Crystals of space group Pmm2 that contain tin compared by volume per atom and density of states near the Fermi level

For 10 crystals of space group Pmm2 that contain tin, the volume per atom and density of states near the Fermi level below were calculated with r2SCAN in VASP. Unlike the other columns, the mean atomic mass follows directly from the formula.

| crystal | volume per atom (Å³) | mean atomic mass (u) | DOS within 0.2 eV of the Fermi level (states/eV per atom) |
|---|---|---|---|
| Ni6Sn2BiSb | 15.76 | 92.03 | 0.492 |
| CuAuPdSn | 16.38 | 121.41 | 0.347 |
| NiAg5Sn2 | 17.71 | 104.43 | 0.339 |
| ZnAg6Sn | 17.68 | 103.91 | 0.322 |
| InCu5Sn2 | 16.23 | 83.75 | 0.279 |
| AgAu2Sn | 18.92 | 155.13 | 0.269 |
| CuAg5Sn2 | 18.10 | 105.04 | 0.260 |
| CuAg2Sn | 17.34 | 99.50 | 0.257 |
| Cu5AuSn2 | 14.99 | 94.02 | 0.251 |
| HgSnTeS | 28.32 | 119.74 | 0.158 |

Where the volume per atom is larger, the mean atomic mass is mostly higher as well. Compare NiAg5Sn2 and CuAuPdSn: the volume per atom is 17.71 Å³ against 16.38 Å³, the mean atomic mass 104.43 u against 121.41 u, so NiAg5Sn2 combines a larger volume per atom with a mean atomic mass that is lower.